We now look at 12 crystals that contain chlorine. Their mean nearest-neighbour distance, density and band gap, as given below, come from r2SCAN calculations carried out in VASP 6.6.1. We should keep in mind that the mean atomic mass comes from the formula alone, not from the calculations.

| crystal | structure | mean nearest-neighbour distance (Å) | density (g/cm³) | mean atomic mass (u) | band gap (eV) |
|---|---|---|---|---|---|
| CaCl2 | rutile | 2.744 | 2.15 | 37 | 5.95 |
| K4NaCl5 | I4/m | 2.971 | 2.02 | 36 | 5.78 |
| K3LaCl6 | Fm-3m | 3.029 | 2.11 | 47 | 5.23 |
| Ca2Cl2O | Cmmm | 2.559 | 2.67 | 33 | 4.10 |
| Rb2NaSbCl6 | Fm-3m | 2.866 | 2.90 | 53 | 3.40 |
| Mg4AsBrCl4 | Amm2 | 2.505 | 2.58 | 39 | 3.02 |
| BiClF2 | P4/mmm | 2.371 | 4.24 | 71 | 2.05 |
| Rb2PbCl6 | Fm-3m | 2.782 | 3.62 | 66 | 1.56 |
| Cu2HgCl4 | I-42m | 2.346 | 4.65 | 67 | 0.19 |
| K2CuPbCl6 | Fm-3m | 2.699 | 3.39 | 56 | 0.00 |
| ZrPtP2Cl2 | P2/m | 2.385 | 5.58 | 70 | 0.00 |
| VCl2 | fluorite | 2.696 | 3.35 | 41 | 0.00 |

Crystals with a higher density mostly have a smaller band gap, although this is a tendency rather than a strict rule. Compare BiClF2 with VCl2. Although the density of BiClF2 (4.24 g/cm³) is higher than that of VCl2 (3.35 g/cm³), the band gap of BiClF2 (2.05 eV) is larger than that of VCl2 (0.00 eV). We see the same kind of departure when comparing Cu2HgCl4 with K2CuPbCl6. Here Cu2HgCl4 has the higher density, 4.65 g/cm³ as opposed to 3.39 g/cm³, and yet its band gap (0.19 eV) is larger than that of K2CuPbCl6 (0.00 eV).